## Calculated net spin moment per atom and volume per atom of crystals that contain manganese

Below are the net spin moment per atom and volume per atom of 8 crystals that contain manganese. All values come from calculations with PBE in VASP.

```
crystal      structure  net moment per atom (μB)  volume per atom (Å³)
Mn4AlCo8Si3       R-3m                       1.2                 11.23
Hf2Mn3Ni      P6_3/mmc                       0.0                 13.88
Y3MnRh5            R-3                       0.0                 18.05
MnNiAs2          P-3m1                       0.6                 14.96
Mn4Pd7Ge6        Im-3m                       1.0                 16.07
MnAl5Cu4          Imma                       0.2                 13.46
MnCoCuPd          Pmm2                       1.4                 13.18
MnAsS             Pnma                       1.3                 20.94
```

No clear link between the net spin moment per atom and the volume per atom appears among these crystals.

Densities here may be slightly too low, since PBE usually gives volumes slightly larger than measured.